### Distance to the site's neighbours and change in volume per atom computed for point defects in crystals that contain oxygen

For 8 point defects in crystals that contain oxygen, distance to the site's neighbours and change in volume per atom were calculated with rigid-ion Morse using LAMMPS 22 Jul 2025 and are tabulated below.

```
crystal    crystal structure                      defect  mean distance to neighbours (Å)  change in volume (%)
MgZn3O4                   Pm  Ni-doped, cell of 32 atoms                           1.9772                   0.1
SrSnO3                  Pnma  Zr-doped, cell of 40 atoms                           2.0819                   0.7
BaSnO3      cubic perovskite  Sr-doped, cell of 40 atoms                           2.8917                  −0.5
Sr3Ca2O5                C2/m  Ba-doped, cell of 30 atoms                           2.6234                   1.4
Sr2ZrTiO6               I4/m  Ba-doped, cell of 30 atoms                           2.8771                   1.0
SiGeO4               P-42_1m  Sn-doped, cell of 24 atoms                           1.9960                   3.5
ZnO                 wurtzite  Ca-doped, cell of 36 atoms                           2.2192                   2.6
MgZnO2                  P3m1  Ni-doped, cell of 36 atoms                           1.9811                   0.1
```

Change in volume per atom and distance to the site's neighbours show no clear relation in this table.